Crystals of three elements: refractive index, minimum optical phonon frequency and minimum direct gap

This table holds calculated refractive index, minimum optical phonon frequency and minimum direct gap for 9 crystals of three elements. The method is PBE, and the program is VASP. Mean atomic mass comes straight from the formula, not from the calculations.

```
crystal,structure,long-wavelength refractive index,mean atomic mass (u),min. optical phonon at Γ (cm⁻¹),minimum direct gap (eV)
Al3Ga2P5,I-4m2,3.0,37.5,87.4,1.65
HfTeO4,Cmmm,2.6,61.7,-234.1,1.80
ZrPtSi,half-Heusler,4.0,104.8,204.5,1.87
Al5InP6,P31m,2.9,36.3,85.7,2.09
HfTiO4,Cmmm,2.5,48.4,-191.3,2.16
PbZrO3,P4mm,2.5,69.3,-51.4,2.69
Na3NbO8,I-42m,1.7,24.2,-48.8,2.82
NaAgCl2,P4/mmm,1.9,50.4,49.7,3.24
YClO,P4/nmm,2.1,46.8,83.4,5.12
```

The minimum direct gap ranges from 1.65 eV for Al3Ga2P5 up to 5.12 eV for YClO. Crystals with a higher refractive index mostly have a smaller minimum direct gap. Compare YClO and Na3NbO8. The refractive index of YClO is higher, 2.1 against 1.7, but its minimum direct gap is larger: 5.12 eV against 2.82 eV.

Read a minus sign in the frequency column as an imaginary frequency. That tells us the structure, as set up, is not stable.